Formation energy and minimum direct gap for a set of crystals that contain magnesium

The table below lists the calculated formation energy and minimum direct gap of 10 crystals that contain magnesium, obtained with r2SCAN in VASP.

| crystal | structure | formation energy (eV/atom) | minimum direct gap (eV) |
|---|---|---|---|
| Mg2ZnO3 | P6_3/mmc | −2.519 | 3.121 |
| MgHg4Te4Se | I-4 | −0.364 | 0.152 |
| Mg2Ge2Sb3P | C2 | −0.182 | 0.896 |
| MgZnCd3Te5 | Cm | −0.656 | 1.546 |
| MgZn2CdO4 | Pm | −1.832 | 1.194 |
| MgGa2N2F2 | F-43m | −1.334 | 0.629 |
| CaMg2CdTe4 | Cm | −1.052 | 2.287 |
| Ca3MgO4 | Pmmm | −3.103 | 4.547 |
| MgCd3O4 | Pmmm | −1.635 | 0.525 |
| Mg4TiSnO8 | P2/m | −2.830 | 3.272 |

If the rows are compared pairwise, the one with the larger minimum direct gap usually has the lower formation energy. Against the tendency, MgZnCd3Te5 combines a larger minimum direct gap than MgCd3O4 (1.546 eV against 0.525 eV) with a formation energy that is higher (−0.656 eV/atom against −1.635 eV/atom).